# How crystals of space group P2 that contain oxygen compare in volume per atom and lattice parameter b

Each of the 9 crystals of space group P2 that contain oxygen in this table comes with its volume per atom and lattice parameter b, as calculated with PBE+U in SIESTA.

```
crystal    volume per atom (Å³)  b (Å)
AlCuW2O8                 10.851   5.68
GaCuW2O8                 11.265   5.76
ScCuW2O8                 11.873   5.84
LiInW2O8                 12.121   5.90
InCuW2O8                 12.254   5.91
NaInW2O8                 12.727   5.94
InAgW2O8                 13.019   5.98
ZrHfTi2O8                13.294   5.58
Hf2TiSnO8                13.909   5.63
```

Of all the crystals here, Hf2TiSnO8 has the largest volume per atom (13.909 Å³) and AlCuW2O8 the smallest (10.851 Å³). Sorting the crystals by volume per atom does not bring any clear order to their lattice parameters b.

The series AlCuW2O8 10.851 Å³, GaCuW2O8 11.265 Å³, InCuW2O8 12.254 Å³ changes just one element, moving down a group, and the volume per atom increases at every step. The 4 crystals that contain copper have a mean volume per atom of 11.561 Å³, compared with 13.014 Å³ for the rest.